The table lists 8 films with (001) faces together with their density of states near the Fermi level and work function. All values were calculated with LDA in SIESTA. The crystal structures were relaxed beforehand with PBE, a different method from the one used for these values.

```
crystal,crystal structure,film,DOS within 0.2 eV of the Fermi level (states/eV per atom),work function (eV)
AlCu3(001),Pmmn,13.7 Å,0.29,4.60
Cu2Au3(001),–,"10 Å, Cu at the surface",0.30,4.34
W2MoSi6(001),Immm,19.4 Å,0.35,4.93
HfTiN2(001),Pmmn,5.3 Å,0.39,3.38
NiSi(001),Pnma,8.4 Å,0.51,4.55
TiNiSi(001),Pnma,7.0 Å,1.03,3.85
Zr2Hf3(001),C2/m,7.2 Å,1.45,3.23
Co3Ir2(001),Immm,6.5 Å,1.80,4.90
```

W2MoSi6(001) has the largest work function in the table, 4.93 eV. At the other end, Zr2Hf3(001) has the smallest work function, 3.23 eV. Knowing the density of states near the Fermi level of a crystal here tells us little about its work function. The two are not clearly related.